Below are minimum direct gaps of 13 crystals that contain aluminium. None of the values is measured. They were computed in VASP 6.6.1 with HSE06. All crystal structures come from an earlier relaxation with PBE. Mean atomic mass comes from the chemical formula, not from the calculations.

```
crystal	minimum direct gap (eV)	mean atomic mass (u)
AlAgO2 (R-3m)	4.409	41.7
Sc2Al3In3N8 (Cmm2)	2.628	39.2
AlB2AsP2 (P3m1)	2.346	30.9
Al5AsP4 (I-4)	2.712	33.4
Al2PN (R3m)	0.223	24.7
ScAl2GaN4 (Pm)	4.507	28.1
Y2ScAlN4 (R3m)	2.259	38.2
AlGa2As3 (P3m1)	1.340	65.2
AlIn3O6 (R3)	3.193	46.7
Al4B3P7 (Cm)	1.671	25.5
LaLuAl2O6 (P-3m1)	5.266	46.4
Be2AlN2Cl (P-6m2)	3.371	18.1
Al4SbAsP2 (Cm)	1.606	45.8
```

- There is no clear pattern between the mean atomic mass and the minimum direct gap in this data.
- Mean minimum direct gap: 4.289 eV for the 3 crystals that contain oxygen, 2.266 eV for all others.
- For minimum direct gap, LaLuAl2O6 leads with 5.266 eV. Al2PN comes last with 0.223 eV.